Listed here are 14 crystals that contain titanium with their mean nearest-neighbour distance and density, as calculated with OFR2 in VASP 6.6.1. Mean atomic masses are taken from the formula of each crystal. They are not calculated results.

| crystal | mean nearest-neighbour distance (Å) | mean atomic mass (u) | density (g/cm³) |
|---|---|---|---|
| Ti3NO2 (P-3m1) | 2.10 | 32 | 5.5 |
| TiNbAl6 (P4/mmm) | 2.78 | 38 | 4.1 |
| TiS (NiAs type) | 2.47 | 40 | 4.5 |
| Ti2Si (P-62m) | 2.57 | 41 | 4.4 |
| Ti2V (Cmcm) | 2.63 | 49 | 5.2 |
| Ba2TiNbO6 (Fm-3m) | 2.18 | 51 | 6.5 |
| Ba2TiSnO6 (Fm-3m) | 2.16 | 54 | 6.7 |
| TiAlCoRu (F-43m) | 2.55 | 59 | 7.6 |
| TiGe (NiAs type) | 2.61 | 60 | 5.7 |
| HfTi2TaN4 (Pmm2) | 2.16 | 64 | 10.4 |
| Zr2TiAl (P4/mmm) | 3.00 | 64 | 5.5 |
| Ti2Ta (Cmcm) | 2.77 | 92 | 8.8 |
| Hf2TiTaN2 (Amm2) | 2.12 | 102 | 12.2 |
| TiTa2W (Heusler) | 2.80 | 148 | 14.6 |

I find no clear connection between mean nearest-neighbour distance and mean atomic mass among these crystals. Ti3NO2 and Hf2TiTaN2 have nearly the same mean nearest-neighbour distance, 2.10 Å and 2.12 Å, but clearly different mean atomic masses: 32 u and 102 u.